Calculations with PBE in the unnamed code provide the effective hole mass and volume per atom of 9 crystals of space group Cm, which are set out in the table below. It should be kept in mind that the mean atomic mass is determined by the formula and is not an outcome of the calculations.

| crystal | hole mass (mₑ) | mean atomic mass (u) | volume per atom (Å³) |
|---|---|---|---|
| HfCdO3 | 1.440 | 67.8 | 12.90 |
| Zn4Te2SeS | 0.210 | 78.5 | 25.44 |
| Si10GeC | 0.239 | 30.5 | 18.71 |
| MgCd5S6 | 0.450 | 64.9 | 25.53 |
| Al3GaSbAs2P | 0.181 | 56.7 | 24.37 |
| Mg4ZnCd2O7 | 1.343 | 35.7 | 10.97 |
| CsLaZrHfO6 | 1.487 | 63.8 | 14.85 |
| Zn6Al3GaO12 | 1.152 | 33.4 | 11.03 |
| Al6Sb3As2P | 0.198 | 59.0 | 26.22 |

Within this set, CsLaZrHfO6 has the largest effective hole mass, at 1.487 mₑ, whereas Al3GaSbAs2P has the smallest effective hole mass, at 0.181 mₑ. The effective hole mass and the volume per atom tend to run in opposite directions here: a larger effective hole mass usually goes together with a smaller volume per atom. An exception can be seen in MgCd5S6 compared with Al3GaSbAs2P, since MgCd5S6 has a larger effective hole mass (0.450 mₑ as opposed to 0.181 mₑ) but a larger volume per atom (25.53 Å³ as opposed to 24.37 Å³). The 4 crystals that contain oxygen have a mean effective hole mass of 1.355 mₑ, while the remaining ones have a mean of 0.256 mₑ. Volumes calculated with PBE tend to be slightly larger than measured ones, which makes the resulting densities slightly too low. Calculations like these leave open whether all of the crystals can be produced, and a number of them have so far existed only on paper.